Density of states near the Fermi level and change in volume per atom of point defects in crystals that contain germanium

The following table reports the density of states near the Fermi level and change in volume per atom of 15 point defects in crystals that contain germanium. All values were computed at the PBE level with CP2K.

```
crystal      crystal structure                      defect  DOS within 0.4 eV of the Fermi level (states/eV per atom)  change in volume (%)
Si3Ge4Sn                   R3m  Al-doped, cell of 32 atoms                                                      0.089                  −1.7
GeSn7                    P-43m   P-doped, cell of 32 atoms                                                      0.132                   0.0
MoGe2                     Pnma                       25% W                                                      0.152                   0.0
Ge4Sn                     C2/m                     12.5% P                                                      0.167                  −1.4
SiGe2Pb                    R3m  Ga-doped, cell of 28 atoms                                                      0.170                   0.2
Ge5C3                       Cm                    16.7% As                                                      0.195                   9.8
Ge7Pb                     P3m1   P-doped, cell of 32 atoms                                                      0.204                  −0.1
Ge                        Ia-3  Si-doped, cell of 32 atoms                                                      0.220                  −0.6
WSiGe                     Pmmn                      25% Zr                                                      0.265                   4.8
NiPdSiGe                  Pmm2                    12.5% Sn                                                      0.303                   1.7
SiGeSn2                   Pmm2                      25% As                                                      0.327                  −3.1
Pt3Ge2                    Cmcm                      25% Bi                                                      0.406                   7.6
CaPd2Ge2                I4/mmm                      10% Ga                                                      0.502                   0.0
Zr4Co7Ge6                Im-3m                      25% Hf                                                      0.529                  −0.4
La2Pd3IrGe4               P4mm                    12.5% Zn                                                      0.639                  −0.1
```

No clear relation between the density of states near the Fermi level and the change in volume per atom is apparent in these data.